## Computed formation energy and density of states near the Fermi level, crystals that contain antimony

This page collects formation energy and density of states near the Fermi level for 14 crystals that contain antimony. All values come from PBEsol calculations in VASP 6.6.1.

```
crystal              formation energy (eV/atom)  DOS within 0.2 eV of the Fermi level (states/eV per atom)
BaCaPd4Sb4 (I4/mmm)                       -0.64                                                       0.38
Sc6CdB2Sb (P4/mmm)                        -0.48                                                       0.75
MgZrSb2 (R-3m)                            -0.42                                                       0.37
CuSbS2 (Pmn2_1)                           -0.22                                                       0.11
Mg3Sb (Cu3Au type)                        -0.19                                                       0.40
InNi2CuSb (P3m1)                          -0.15                                                       0.36
WMoSb2P2 (Cm)                             -0.14                                                       0.22
VSb2 (I4/mcm)                             -0.13                                                       0.83
TlCdSbS (R3m)                             -0.11                                                       0.08
BiSbTe3 (Immm)                            -0.04                                                       0.63
GaAg6Sb (Pmm2)                            -0.01                                                       0.26
Au2PbSbP (Amm2)                            0.06                                                       0.36
Al3InSb4 (Pmm2)                            0.14                                                       0.62
Mn2CdNiSb2 (R3m)                           0.19                                                       0.54
```

We find no clear link between density of states near the Fermi level and formation energy in these data. VSb2 shows the highest density of states near the Fermi level in the table, at 0.83 states/eV per atom, while TlCdSbS has the lowest, at 0.08 states/eV per atom.